Below are 15 films that contain sodium. The ionisation energy and mean nearest-neighbour distance in the table come from PBE calculations run in VASP.

\begin{tabular}{lrrrr}
\hline
crystal & crystal structure & film & ionisation energy (eV) & mean nearest-neighbour distance (Å) \\
\hline
Na2InCuP2(001) & P-4m2 & 21.3 Å & 2.2 & 2.7363 \\
Na2PdAs2(100) & Cmcm & 6.0 Å & 2.5 & 2.6601 \\
Na2PtO2(010) & Immm & 9.3 Å & 2.8 & 2.1475 \\
Na2LiCo3O6(100) & C2/m & 12.6 Å & 3.1 & 1.9810 \\
Na2La2Sb2O(100) & Imm2 & 9.4 Å & 3.2 & 2.6870 \\
NaS(11-20) & P6\_3/mmc & 6.8 Å & 4.1 & 2.4602 \\
NaMo3S3(0001) & P6\_3/m & 4.4 Å & 4.1 & 2.5226 \\
Cs3RbNa2Au6Se6(010) & – & 11 Å, Na at the surface & 4.2 & 2.7576 \\
Na2HgO2(110) & I4/mmm & 4.9 Å & 4.8 & 2.1402 \\
Na3Ag2F5(010) & Immm & 4.9 Å & 5.2 & 2.3786 \\
Na2MnCl4(010) & Pbam & 18.1 Å & 5.5 & 2.5930 \\
Na2BiSbO4(100) & C2 & 14.7 Å & 5.5 & 2.1302 \\
KNaCl2(110) & – & 8 Å, K at the surface & 5.6 & 2.8460 \\
KNa2Cl3(110) & – & 8 Å, Na at the surface & 6.0 & 3.0960 \\
NaTaO3(100) & Cmcm & 3.6 Å & 6.5 & 1.9878 \\
\hline
\end{tabular}

Of all entries, KNa2Cl3(110) has the largest mean nearest-neighbour distance (3.0960 Å), while the mean nearest-neighbour distance of Na2LiCo3O6(100) is smallest (1.9810 Å). I could not find a consistent link between the mean nearest-neighbour distance and the ionisation energy in these data.